### Crystals of space group P4mm and their Fermi velocity, volume per atom and formation energy

The table lists the Fermi velocity, volume per atom and formation energy of 10 crystals of space group P4mm. We calculate all values with PBEsol in GPAW.

| crystal | mean Fermi velocity (×10⁵ m/s) | volume per atom (Å³) | formation energy (eV/atom) |
|---|---|---|---|
| Cu2AgPt | 8.03 | 13.6 | −0.011 |
| TiWGe2 | 4.90 | 15.3 | −0.238 |
| ZrAlCuAg | 4.44 | 16.2 | −0.211 |
| IrRuGePb | 4.01 | 16.1 | 0.151 |
| TiTaNb2 | 3.83 | 17.2 | 0.035 |
| LuTaZnPt | 3.78 | 17.8 | −0.400 |
| ZrTaZnIr | 3.51 | 16.9 | −0.311 |
| Nb2CuAg | 3.48 | 16.1 | 0.203 |
| ZnFeCuMo | 3.47 | 12.9 | 0.142 |
| NbAlCoRu | 2.91 | 13.6 | −0.423 |

- Of all the crystals here, Nb2CuAg shows the highest formation energy, at 0.203 eV/atom, while NbAlCoRu shows the lowest formation energy, at −0.423 eV/atom.
- The volume per atom does not follow the formation energy in any clear way here.
- Averaged over the 4 crystals that contain copper, the formation energy is 0.031 eV/atom. For the remaining crystals, the mean is −0.198 eV/atom.